For this exercise we take 10 crystals of space group R3m that contain tellurium and tabulate their minimum direct gap, formation energy and lattice parameter a, values that were calculated with rVV10 using VASP.

```
crystal,minimum direct gap (eV),formation energy (eV/atom),a (Å)
MoTe2,0.992,-0.17,3.610
InBiTe2Se,0.470,-0.29,4.336
GeBi2Te2Se2,0.232,-0.26,4.301
SnPbTeSe,0.234,-0.43,4.501
ZnPbTeSe,1.100,-0.29,4.354
GeSnTeSe,0.494,-0.29,4.293
WTe2,0.992,0.04,3.610
SnBiSbTe4,0.228,-0.21,4.484
SrCaTeS,2.186,-1.98,4.383
GeTe,0.872,-0.13,4.276
```

If we order the crystals by formation energy, the lattice parameter a mostly decreases along the list, so a higher formation energy tends to come with a smaller lattice parameter a. A case that runs against it is SnBiSbTe4, whose formation energy of −0.21 eV/atom exceeds the −0.29 eV/atom of InBiTe2Se, while its lattice parameter a of 4.484 Å is larger than the value for InBiTe2Se, 4.336 Å.